This table contains calculated values of band gaps for 11 crystals of space group Cm that contain sulfur. The calculations used LDA and were carried out in Quantum ESPRESSO 7.5. The crystal structures were relaxed beforehand with PBE+D3(BJ). Mean atomic masses are obtained from the formulas, not from the calculations.

| crystal | band gap (eV) | mean atomic mass (u) |
|---|---|---|
| WSeS | 0.82 | 98.29 |
| W2SeS3 | 0.81 | 90.47 |
| W4Se5S3 | 0.76 | 102.20 |
| WMoS4 | 0.75 | 68.01 |
| Sn3Se2S4 | 0.69 | 71.37 |
| MoSeS | 0.63 | 68.99 |
| TiMoS4 | 0.00 | 45.34 |
| NbSeS | 0.00 | 67.98 |
| Re4Se5S3 | 0.00 | 102.99 |
| ReMoSe2S2 | 0.00 | 84.04 |
| ReMoTe2S2 | 0.00 | 100.25 |

From these data, no systematic connection between mean atomic mass and band gap can be stated. Mean band gap: 0.79 eV for the 4 crystals that contain tungsten, 0.19 eV for the remaining crystals. The mean atomic mass is almost equal for W4Se5S3 (102.20 u) and ReMoTe2S2 (100.25 u). The band gap, however, differs clearly: 0.76 eV against 0.00 eV.

LDA usually underestimates band gaps relative to measurement.